## Calculated volume per atom and formation energy for crystals of three elements

I ran 16 crystals of three elements through VASP at the LDA level. The table gives their volume per atom and formation energy.

| crystal | structure | volume per atom (Å³) | formation energy (eV/atom) |
|---|---|---|---|
| MgGeO3 | R-3 | 9.50 | −2.566 |
| InBN2 | P3m1 | 10.16 | −0.152 |
| Hf3SiO8 | Immm | 10.94 | −3.644 |
| Co2CuSn | Heusler | 12.19 | −0.011 |
| ZnGeN2 | Ima2 | 13.08 | −0.019 |
| NaMoC3 | cubic perovskite | 13.36 | 1.597 |
| TiAlRu2 | Heusler | 13.39 | −0.752 |
| SrCdO2 | R-3m | 14.23 | −2.207 |
| NbVGa6 | C2/m | 14.45 | −0.296 |
| ScIrAs | P-62m | 15.89 | −1.039 |
| ZrWO5 | I4mm | 19.24 | −2.830 |
| SrCuP | P6_3/mmc | 19.54 | −0.890 |
| CdSiP2 | P3m1 | 20.92 | 0.007 |
| HgPtPb | Imma | 21.31 | −0.068 |
| GaIn2As3 | I-4m2 | 25.63 | −0.224 |
| Cd3TeS2 | P3m1 | 26.86 | −0.526 |

Formation energy and volume per atom don't seem related here. Neither one tells you much about the other. The 3 crystals that contain cadmium have a mean volume per atom of 20.67 Å³. The others average 15.28 Å³.